## Defect formation energy, outward shift of the neighbours and maximum shift of a host atom computed for a set of point defects in crystals that contain tellurium

This table collects calculated defect formation energy, outward shift of the neighbours and maximum shift of a host atom for 6 point defects in crystals that contain tellurium, obtained with PBE+D4 in CP2K 2026.2.

\begin{tabular}{lrrrrr}
\hline
crystal & crystal structure & defect & defect formation energy (eV) & mean outward shift of neighbours (Å) & max. shift of a host atom (Å) \\
\hline
Cd3Hg2Te3Se2 & R3m & Te-on-Se antisite (next to 4 Cd), cell of 30 atoms & 0.1 & 0.1 & 0.1 \\
BiSb3Te6 & Cm & Bi-on-Te antisite (site 2 of 6), cell of 30 atoms & 0.5 & 0.0 & 0.1 \\
Cd4Te2SeS & R3m & S-on-Se antisite, cell of 32 atoms & -0.2 & -0.1 & 0.1 \\
ZnCd2Te2Se & P3m1 & Te vacancy (next to 1 Cd and 3 Zn), cell of 23 atoms & 2.8 & -0.1 & 1.0 \\
Cd8Te6SeS & Pmm2 & Te vacancy (site 3 of 3), cell of 31 atoms & 2.3 & -0.3 & 0.9 \\
Cd5HgTe3S3 & Pm & Cd vacancy (site 2 of 5), cell of 23 atoms & 2.3 & -0.4 & 1.3 \\
\hline
\end{tabular}

Crystals with a larger outward shift of the neighbours tend to have a smaller maximum shift of a host atom. The tendency does not hold for the Te vacancy in ZnCd2Te2Se and the Te vacancy in Cd8Te6SeS. Although the Te vacancy in ZnCd2Te2Se has a larger outward shift of the neighbours, -0.1 Å against -0.3 Å, its maximum shift of a host atom of 1.0 Å is larger than the 0.9 Å of the Te vacancy in Cd8Te6SeS. Crystals that contain sulfur, 3 in number, have a mean outward shift of the neighbours of -0.3 Å, while the rest average 0.0 Å. Only neutral defects are included. Atoms added or removed are exchanged with the pure elements.